What follows are 8 point defects in crystals that contain carbon with their defect formation energy and density of states near the Fermi level. Every value comes from our own r2SCAN calculations in VASP.

\begin{tabular}{lrrrr}
\hline
crystal & crystal structure & defect & defect formation energy (eV) & DOS within 0.4 eV of the Fermi level (states/eV per atom) \\
\hline
Nb4WCN4 & P3m1 & O interstitial, cell of 41 atoms & 2.364 & 0.21 \\
Hf2Ta3NbC6 & Pm & Hf vacancy (site 2 of 2), cell of 23 atoms & 6.302 & 0.24 \\
Nb2CN & R-3m & C vacancy, cell of 27 atoms & 1.199 & 0.35 \\
TaNbC2 & R-3m & Ta-on-Nb antisite, cell of 32 atoms & -0.052 & 0.33 \\
HfTaNb2C4 & P4mm & Nb vacancy (site 1 of 2), cell of 31 atoms & 4.678 & 0.26 \\
ScBC & P6\_3/mmc & C interstitial, cell of 25 atoms & 5.694 & 0.19 \\
NbMoC2 & P-3m1 & C interstitial, cell of 37 atoms & 1.819 & 0.50 \\
Hf2Ti4C3N3 & Cm & Hf vacancy (next to 2 C and 4 N), cell of 35 atoms & 4.987 & 0.23 \\
\hline
\end{tabular}

No crystal in the table has a defect formation energy above that of the Hf vacancy in Hf2Ta3NbC6 (6.302 eV) or below that of the Ta-on-Nb antisite in TaNbC2 (-0.052 eV). There is a rough trend in the table: a higher defect formation energy mostly comes with a lower density of states near the Fermi level.

For the Hf vacancy in Hf2Ta3NbC6 and the O interstitial in Nb4WCN4 the rule breaks down. The defect formation energy is 6.302 eV for the Hf vacancy in Hf2Ta3NbC6 and 2.364 eV for the O interstitial in Nb4WCN4, while the density of states near the Fermi level is 0.24 states/eV per atom for the Hf vacancy in Hf2Ta3NbC6 and 0.21 states/eV per atom for the O interstitial in Nb4WCN4, so the density of states near the Fermi level of the Hf vacancy in Hf2Ta3NbC6 is higher. Another case is the C interstitial in NbMoC2 against the Ta-on-Nb antisite in TaNbC2. With 1.819 eV, the C interstitial in NbMoC2 has a higher defect formation energy than the Ta-on-Nb antisite in TaNbC2 with -0.052 eV, and still the density of states near the Fermi level of the C interstitial in NbMoC2, 0.50 states/eV per atom, is higher than that of the Ta-on-Nb antisite in TaNbC2, 0.33 states/eV per atom.

The defect energies refer to neutral defects, with atoms exchanged with the pure elements.